For 12 films with (10-10) faces I computed the density of states near the Fermi level and work function with revPBE in SIESTA 5.4.2. The table gives the results. Before these calculations, the structures were relaxed with PBEsol.

| crystal | crystal structure | film | DOS within 0.2 eV of the Fermi level (states/eV per atom) | work function (eV) |
|---|---|---|---|---|
| AuPd(10-10) | R-3m | 6.5 Å | 0.9 | 5.0 |
| Pd2Si(10-10) | P-62m | 11.2 Å | 0.3 | 4.5 |
| Ta3Ru2N5(10-10) | – | 8 Å, Ru at the surface | 0.5 | 4.3 |
| Al5Ru3Ge(10-10) | – | 15 Å, Ge at the surface | 0.6 | 4.3 |
| HfTa2C3(10-10) | P-3m1 | 5.5 Å | 0.5 | 4.1 |
| AlCu(10-10) | R-3m | 6.4 Å | 0.3 | 4.0 |
| AlCo(10-10) | R-3m | 5.4 Å | 0.9 | 3.9 |
| TaN(10-10) | – | 8 Å, Ta at the surface | 0.4 | 3.9 |
| Ta2NbC3(10-10) | P-3m1 | 5.4 Å | 0.3 | 3.8 |
| ZrN(10-10) | NiAs type | 8.2 Å | 0.4 | 3.3 |
| Nb2N(10-10) | P-31m | 4.6 Å | 0.7 | 3.1 |
| Mg5In(10-10) | P-62m | 19.2 Å | 0.4 | 2.8 |

The work function ranges from 2.8 eV for Mg5In(10-10) to 5.0 eV for AuPd(10-10). In this table I see no clear relation between the density of states near the Fermi level and the work function.